# Computed maximum atomic spin moment and gap between filled and empty levels for a set of point defects in crystals that contain silicon

Each row gives the calculated maximum atomic spin moment and gap between filled and empty levels for one of 13 point defects in crystals that contain silicon. The calculations used LAK, run in VASP 6.6.1. The crystal structures were relaxed beforehand with PBEsol.

```
crystal    crystal structure                                                                  defect  max. spin moment of an atom (μB)  gap between filled and empty levels (eV)
Hf2SiSnO8              I-4m2                                               Y-doped, cell of 24 atoms                             0.082                                      0.00
Si2CO6                    C2                                                                   25% B                             0.218                                      0.00
SiO2                    P2_1                                              Sb-doped, cell of 36 atoms                             0.228                                      1.55
NbSi2BiO8              I-4m2                                               P-doped, cell of 36 atoms                             0.331                                      0.60
BaSi6N8                 Imm2                                                                 12.5% C                             0.367                                      1.22
SiGeS4                   I-4                                              As-doped, cell of 30 atoms                             0.390                                      1.52
Si3Ge3N8                  C2                                               C-doped, cell of 28 atoms                             0.403                                      1.93
Si5GeN8                  I-4                                               C-doped, cell of 28 atoms                             0.405                                      1.96
Tl2SiF6                Fm-3m                                            Tl vacancy, cell of 35 atoms                             0.508                                      0.28
Si2GeN4                   Cc                              Si vacancy (site 2 of 2), cell of 27 atoms                             0.554                                      0.74
HfSiGe2O8               Cmmm                                                                 12.5% N                             0.600                                      1.11
SiGeN2O                   Cm  Si vacancy, −2.25% biaxial strain in the (100) plane, cell of 29 atoms                             0.760                                      0.37
Si3GeO8                   C2                              Si vacancy (site 2 of 2), cell of 23 atoms                             0.872                                      1.48
```

The maximum atomic spin moment ranges from 0.082 μB for Y-doped Hf2SiSnO8 to 0.872 μB for the Si vacancy in Si3GeO8. No clear relation between maximum atomic spin moment and gap between filled and empty levels is apparent in this table. The 7 crystals that contain germanium have a mean maximum atomic spin moment of 0.569 μB, against 0.289 μB for the others.